### Crystals that contain silicon: computed volume per atom and density

Here are the calculated volume per atom and density for 10 crystals that contain silicon, obtained with PET-OMAD-S in UPET 0.3.1. The mean atomic mass column comes from the formula, not from the calculations.

```
crystal   structure  volume per atom (Å³)  mean atomic mass (u)  density (g/cm³)
TiWSi4         Amm2                  13.8                    57             6.91
HfSi      NiAs type                  19.4                   103             8.86
SiP2           Pa-3                  15.3                    30             3.26
LaRuSi     P6_3/mmc                  20.9                    89             7.09
SiGe2Pb      Pmn2_1                  25.8                    95             6.12
FePdSi4        R-3m                  14.0                    46             5.42
AlW2Si3        P4mm                  13.8                    80             9.64
TiSi2O6        C2/c                  11.7                    22             3.15
Ni3PtSi4         Pm                  12.6                    60             7.95
LaRe3Si2     P6/mmm                  16.9                   126            12.32
```

In most cases, the crystal with the higher mean atomic mass also has the larger volume per atom. Not every pair follows the tendency. Ni3PtSi4 has a higher mean atomic mass than SiP2 (60 u against 30 u), yet its volume per atom of 12.6 Å³ is smaller than the 15.3 Å³ of SiP2. Of the crystals in the table, SiGe2Pb has the largest volume per atom, 25.8 Å³, and TiSi2O6 the smallest volume per atom, 11.7 Å³.